Listed are 6 films with (010) faces that contain sulfur. For each, minimum direct gap, electron affinity and ionisation energy were calculated with HISS, using the unnamed plane-wave code. Structure relaxation was carried out with HSE06 prior to the calculations reported here.

```
crystal          crystal structure    film  minimum direct gap (eV)  electron affinity (eV)  ionisation energy (eV)
Mg2CdSeS2(010)              Cmc2_1  10.7 Å                    3.813                    3.33                    7.14
Ag2GeTeS2(010)                Imm2  11.9 Å                    1.490                    4.35                    5.84
SrS3(010)                     Aea2  12.1 Å                    2.710                    3.15                    5.86
Pb7Se2S5(010)                 C2/m   8.5 Å                    1.214                    3.71                    4.92
Sc2TeS2(010)                  Immm   7.6 Å                    2.478                    3.70                    6.10
Ga2In2Te5S(010)                 Cm   8.3 Å                    2.345                    3.85                    6.19
```

Crystals with a larger minimum direct gap tend to have a higher ionisation energy. The tendency does not hold for SrS3(010) compared with Ga2In2Te5S(010). Although SrS3(010) has the larger minimum direct gap (2.710 eV, against 2.345 eV for Ga2In2Te5S(010)), its ionisation energy of 5.86 eV is lower than the 6.19 eV of Ga2In2Te5S(010). Minimum direct gap: maximum 3.813 eV for Mg2CdSeS2(010), minimum 1.214 eV for Pb7Se2S5(010).